### Calculated effective electron mass and volume per atom of crystals that contain carbon

The table lists the effective electron mass and volume per atom of 9 crystals that contain carbon, calculated with PBEsol in VASP.

| crystal | electron mass (mₑ) | volume per atom (Å³) |
|---|---|---|
| HfSnCO (R3m) | 0.9 | 16.6 |
| KAlC2O6 (R-3) | 1.3 | 11.4 |
| Ag2CO3 (P2_1/m) | 0.8 | 12.3 |
| MgZnC2N4 (I2_12_12_1) | 0.8 | 13.5 |
| Li6SeC (R-3m) | 0.4 | 11.5 |
| Si3CO8 (C2) | 0.5 | 11.8 |
| TiSiCO6 (P2) | 2.5 | 13.4 |
| ScInC3N6 (Cm) | 1.4 | 11.2 |
| CaPCN (R3m) | 1.1 | 19.3 |

No consistent trend connects the volume per atom with the effective electron mass in this table.